Given: the Grüneisen parameter, density and lattice parameter a of 10 crystals with the antifluorite structure, as calculated with PET-OMAD-S in UPET 0.3.1.

```
crystal,Grüneisen parameter at 300 K,density (g/cm³),a (Å)
Na2O,1.421,2.420,5.54
K2Te,1.048,2.579,8.09
Rb2S,1.614,2.985,7.67
Al2Cu,1.543,4.153,5.73
Mg2Pb,2.041,5.341,6.83
Al2Au,1.677,7.698,6.00
Ru2P,1.887,9.402,5.48
Ga2Au,1.805,9.939,6.08
In2Au,2.414,10.134,6.54
Ir2P,1.976,16.267,5.54
```

The density ranges from 2.420 g/cm³ for Na2O to 16.267 g/cm³ for Ir2P. Where the Grüneisen parameter is larger, the density tends to be higher as well. An exception: Mg2Pb has a larger Grüneisen parameter than Ga2Au (2.041 against 1.805), and still its density of 5.341 g/cm³ is lower than that of Ga2Au, 9.939 g/cm³.